The table lists 17 crystals that contain magnesium with their longitudinal speed of sound and volume per atom. All values were calculated with PBEsol in the unnamed plane-wave code.

```
crystal       structure  longitudinal speed of sound (km/s)  volume per atom (Å³)
Ba2MgAs2         Cmc2_1                                3.78                 31.55
Mg2Cd2Se3S           Cm                                4.09                 26.23
Mg2ZnCdSe4         P3m1                                4.09                 25.68
MgCdSi2As4          I-4                                4.90                 23.46
Mg2TiGeSe6           R3                                4.28                 22.19
Mg3ZnSi2          Pn-3m                                6.39                 19.91
MgBe4Se4S          Imm2                                5.80                 17.91
MgNb2S4            Pnnm                                6.13                 17.64
CaMg5N4              C2                                8.25                 12.90
MgZnO2             Cmmm                                6.36                 12.36
MgNb2O6            C2/m                                6.16                 12.32
Mg4Si2GeSnN8         P1                                8.16                 11.71
CaMgO4           P2_1/c                                7.25                 11.03
MgZnAl2Ga2O8       Imm2                                7.91                  9.94
Mg3Zn2O5           C2/m                                7.73                  9.49
Mg3ZnO4            Cmmm                                8.28                  9.44
Mg4ZnO5            Immm                                8.52                  9.43
```

The volume per atom spans a range from 9.43 Å³ for Mg4ZnO5 to 31.55 Å³ for Ba2MgAs2. An inverse trend is visible. Crystals with a larger volume per atom mostly show a lower longitudinal speed of sound. Compare CaMg5N4 and CaMgO4. The volume per atom of CaMg5N4 is larger, at 12.90 Å³ against 11.03 Å³. Yet its longitudinal speed of sound is higher: 8.25 km/s against 7.25 km/s.